Crystals that contain platinum: volume per atom and minimum direct gap

Here we report the volume per atom and minimum direct gap for 8 crystals that contain platinum, all calculated with vdW-DF-cx using SIESTA.

```
crystal      structure  volume per atom (Å³)  minimum direct gap (eV)
K2PtF6           P-3m1                14.986                    2.458
TiPtSi    half-Heusler                16.862                    1.766
ZrPtSi    half-Heusler                18.907                    1.842
HfPtS4            P2/m                19.930                    0.841
PtO2              Pnnm                10.671                    0.966
HfPtSi    half-Heusler                18.594                    2.113
ZrPtS4            P2/m                19.637                    0.727
PtSnSe3S            Pm                22.784                    0.459
```

PtSnSe3S has the largest volume per atom in the table, at 22.784 Å³, and PtO2 has the smallest, at 10.671 Å³. The data show a tendency for the volume per atom to fall as the minimum direct gap rises, so crystals with a larger minimum direct gap mostly show a smaller volume per atom. HfPtSi and PtO2 run against this tendency: HfPtSi has the larger minimum direct gap (2.113 eV against 0.966 eV), yet its volume per atom is larger (18.594 Å³ against 10.671 Å³). The volume per atom follows no steady trend as one element moves down its group: TiPtSi 16.862 Å³, ZrPtSi 18.907 Å³, HfPtSi 18.594 Å³. The mean volume per atom is 20.784 Å³ among the 3 crystals that contain sulfur and 16.004 Å³ among the others.